Calculated density of states near the Fermi level, change in volume per atom, distance to the site's neighbours and substitution energy of bismuth-doped crystals

For 14 bismuth-doped crystals, the density of states near the Fermi level, change in volume per atom, distance to the site's neighbours and substitution energy below were calculated with PBE in VASP 6.6.1.

| crystal | crystal structure | defect | DOS within 0.4 eV of the Fermi level (states/eV per atom) | change in volume (%) | mean distance to neighbours (Å) | substitution energy (eV) |
|---|---|---|---|---|---|---|
| CoPtO2 | R-3m | Bi-doped, cell of 28 atoms | 0.42 | 7.4 | 2.242 | 3.326 |
| TiN | rock salt | Bi-doped, cell of 32 atoms | 0.38 | 5.0 | 2.288 | 8.806 |
| Si5GeC4 | Cm | Bi-doped, cell of 30 atoms | 0.15 | 4.5 | 2.313 | 4.710 |
| TaNbVN3 | R3 | Bi-doped, cell of 24 atoms | 0.20 | 4.0 | 2.406 | 6.966 |
| Ta3WN4 | P-6m2 | Bi-doped, cell of 32 atoms | 0.13 | 3.3 | 2.408 | 4.021 |
| ZrHfTiN3 | P3m1 | Bi-doped, cell of 24 atoms | 0.36 | 3.5 | 2.415 | 7.419 |
| MoP | WC type | Bi-doped, cell of 36 atoms | 0.43 | 2.8 | 2.657 | 4.465 |
| Si2GeSn | P3m1 | Bi-doped, cell of 32 atoms | 0.13 | 1.0 | 2.764 | 0.859 |
| SnP | P-3m1 | Bi-doped, cell of 36 atoms | 0.24 | 0.8 | 2.766 | 0.565 |
| W3Si5Ge | Fmm2 | Bi-doped, cell of 27 atoms | 0.20 | 4.0 | 2.773 | 4.231 |
| Cu2Sb | P4/nmm | Bi-doped, cell of 24 atoms | 0.31 | 1.2 | 2.862 | 0.337 |
| SrNb2PbO6 | P4/mmm | Bi-doped, cell of 40 atoms | 0.40 | 0.1 | 2.977 | 2.036 |
| MgAgSb | P4/nmm | Bi-doped, cell of 24 atoms | 0.32 | 0.8 | 3.116 | 0.155 |
| Cd3TeSe2 | P-3m1 | Bi-doped, cell of 24 atoms | 0.26 | 0.6 | 3.118 | 0.924 |

Crystals with a larger change in volume per atom mostly have a higher substitution energy. Bi-doped CoPtO2 breaks this tendency: its change in volume per atom is larger than that of Bi-doped ZrHfTiN3 (7.4 % against 3.5 %), yet its substitution energy is lower (3.326 eV against 7.419 eV). The highest substitution energy belongs to Bi-doped TiN, at 8.806 eV, and the lowest substitution energy to Bi-doped MgAgSb, at 0.155 eV. Averaged over the 4 crystals that contain nitrogen, the substitution energy is 6.803 eV, against 2.161 eV for the others. Defect energies here are for neutral defects, with atoms exchanged with the pure elements.